# Substitution energy and distance to the site's neighbours of point defects in crystals that contain platinum

This table gathers calculated values of substitution energy and distance to the site's neighbours for 17 point defects in crystals that contain platinum. The calculations used PBEsol and were run in the unnamed code.

| crystal | crystal structure | defect | substitution energy (eV) | mean distance to neighbours (Å) |
|---|---|---|---|---|
| MgPt5P | P4/mmm | Ag-doped, cell of 28 atoms | 2.956 | 2.81 |
| AlPt3 | I4/mcm | Ga-doped, cell of 32 atoms | 0.970 | 2.76 |
| YPt2Ge2 | Cmme | Pb-doped, cell of 30 atoms | 1.412 | 2.74 |
| Al3NiCuPt | R3m | Ge-doped, cell of 24 atoms | -0.848 | 2.74 |
| Zn3Al2Pt3 | Pm | Si-doped, cell of 32 atoms | 0.834 | 2.72 |
| Pt2MoSi3 | Pmc2_1 | Sb-doped, cell of 24 atoms | 1.622 | 2.71 |
| Pt2Si | I4/mmm | Zn-doped, cell of 24 atoms | 1.541 | 2.69 |
| Al4NiPt3 | R3 | Zn-doped, cell of 32 atoms | 0.832 | 2.69 |
| MnPt | P4/mmm | Co-doped, cell of 32 atoms | 0.750 | 2.68 |
| FeCoPt2 | P4/mmm | Cu-doped, cell of 32 atoms | 0.477 | 2.67 |
| PdPt3Si4 | Pm | Al-doped, cell of 32 atoms | -0.777 | 2.62 |
| Co3Ni3Pt2 | Pmmm | Ru-doped, cell of 32 atoms | 0.669 | 2.58 |
| CoPtSi2 | Pmn2_1 | Pd-doped, cell of 32 atoms | 0.421 | 2.56 |
| Co2PdPtSi4 | Pm | Ni-doped, cell of 32 atoms | 0.183 | 2.51 |
| Pt3Te4 | R-3m | S-doped, cell of 28 atoms | 0.301 | 2.48 |
| Ti2AlPt2P | R3m | Co-doped, cell of 24 atoms | 0.569 | 2.41 |
| Pt2PbO4 | P-1 | Sn-doped, cell of 28 atoms | -0.908 | 2.08 |

The distance to the site's neighbours is largest for Ag-doped MgPt5P (2.81 Å) and smallest for Sn-doped Pt2PbO4 (2.08 Å). The substitution energy and the distance to the site's neighbours broadly rise together: where the substitution energy is higher, the distance to the site's neighbours is mostly larger. Ru-doped Co3Ni3Pt2 and Ge-doped Al3NiCuPt go against this trend: Ru-doped Co3Ni3Pt2 has the higher substitution energy of the two (0.669 eV against -0.848 eV), yet its distance to the site's neighbours is smaller (2.58 Å against 2.74 Å). We consider neutral defects only, and their energies assume atoms are exchanged with the pure elements.